Computed bulk modulus and minimum optical phonon frequency for crystals of space group P3m1 that contain nitrogen

For 9 crystals of space group P3m1 that contain nitrogen, the bulk modulus and minimum optical phonon frequency were calculated with MACE-MPA-0 in MACE. The results are given in the following table.

```
crystal    bulk modulus (GPa)  min. optical phonon at Γ (cm⁻¹)
HfWN                   221.18                               78
ZrTiMo4N6              325.02                               69
Ga2InAsN2               88.05                               67
Ta2Nb3CN4              362.54                               64
AlIn2P2N                81.50                               58
AlIn2As2N               71.88                               50
In3AsPN                 71.27                               44
Ga6Sb2P3N               62.84                               32
AlIn2Sb2N               51.16                               30
```

The data indicate that bulk modulus and minimum optical phonon frequency tend to increase together. A higher bulk modulus is mostly accompanied by a higher minimum optical phonon frequency. This does not hold for Ta2Nb3CN4 and HfWN. The bulk modulus is 362.54 GPa for Ta2Nb3CN4 and 221.18 GPa for HfWN, whereas the minimum optical phonon frequency is 64 cm⁻¹ for Ta2Nb3CN4 and 78 cm⁻¹ for HfWN, so that the minimum optical phonon frequency of Ta2Nb3CN4 is lower.